### Crystals of two elements: calculated volume per atom and density

We calculated the volume per atom and density of 10 crystals of two elements with r2SCAN in the unnamed plane-wave code, and the table collects the results. The formula alone fixes the mean atomic mass, so this column is not a calculated result.

| crystal | structure | mean atomic mass (u) | volume per atom (Å³) | density (g/cm³) |
|---|---|---|---|---|
| YAu | Cmcm | 143 | 23.8 | 9.98 |
| NiGe | R-3m | 66 | 12.9 | 8.43 |
| ScTl | rock salt | 125 | 26.0 | 7.96 |
| CoC | rock salt | 35 | 7.9 | 7.45 |
| ZrGe | Pnma | 82 | 18.8 | 7.24 |
| Ti2O | CdI2 type | 37 | 12.1 | 5.11 |
| ZnBr2 | fluorite | 75 | 25.0 | 4.99 |
| GaSi | Fd-3m | 49 | 17.2 | 4.72 |
| SiGe2 | P-3m1 | 58 | 21.8 | 4.39 |
| H3F2 | P1 | 8 | 11.5 | 1.18 |

Of all entries, ScTl has the largest volume per atom (26.0 Å³) and CoC has the smallest (7.9 Å³). The volume per atom and the mean atomic mass tend to rise together: a larger volume per atom usually means a higher mean atomic mass. For ScTl and YAu, the volume per atom is 26.0 Å³ and 23.8 Å³, and the mean atomic mass is 125 u and 143 u. Here the crystal with the larger volume per atom has the lower mean atomic mass, against the tendency.